**The outward shift of the neighbours and maximum shift of a host atom of beryllium vacancies, as calculated**

All values in the table come from PET-OMat-S calculations in UPET, and they cover the outward shift of the neighbours and maximum shift of a host atom of 9 beryllium vacancies.

| crystal | crystal structure | defect | mean outward shift of neighbours (Å) | max. shift of a host atom (Å) |
|---|---|---|---|---|
| Be3Cd3SeS5 | P3m1 | Be vacancy (site 3 of 3), cell of 35 atoms | 0.35 | 0.46 |
| BeSnAs2 | I-42d | Be vacancy, cell of 31 atoms | -0.14 | 0.14 |
| Be3Cu | C2/m | Be vacancy (site 2 of 3), cell of 23 atoms | -0.04 | 0.19 |
| Zn2BeHgTe4 | Pm | Be vacancy, cell of 31 atoms | 0.04 | 0.16 |
| MgBe2As2 | P-3m1 | Be vacancy, cell of 44 atoms | 0.03 | 0.10 |
| YNbBe2Si2 | P-3m1 | Be vacancy, cell of 23 atoms | -0.14 | 0.15 |
| MgBe3O4 | Cm | Be vacancy (site 3 of 3), cell of 31 atoms | 0.20 | 0.33 |
| ZnBe3O4 | I-42m | Be vacancy (site 2 of 2), +0.5% biaxial strain in the (001) plane, cell of 39 atoms | 0.27 | 0.28 |
| BeO | P4_2/mnm | Be vacancy, cell of 31 atoms | 0.15 | 0.17 |

There is a tendency for a larger maximum shift of a host atom to come with a larger outward shift of the neighbours. The Be vacancy in Be3Cu and the Be vacancy in Zn2BeHgTe4 go the other way. The maximum shift of a host atom is 0.19 Å for the Be vacancy in Be3Cu and 0.16 Å for the Be vacancy in Zn2BeHgTe4, so larger for the Be vacancy in Be3Cu, but the outward shift of the neighbours of the Be vacancy in Be3Cu is smaller, -0.04 Å against 0.04 Å. The largest maximum shift of a host atom belongs to the Be vacancy in Be3Cd3SeS5 (0.46 Å), while the Be vacancy in MgBe2As2 has the smallest (0.10 Å).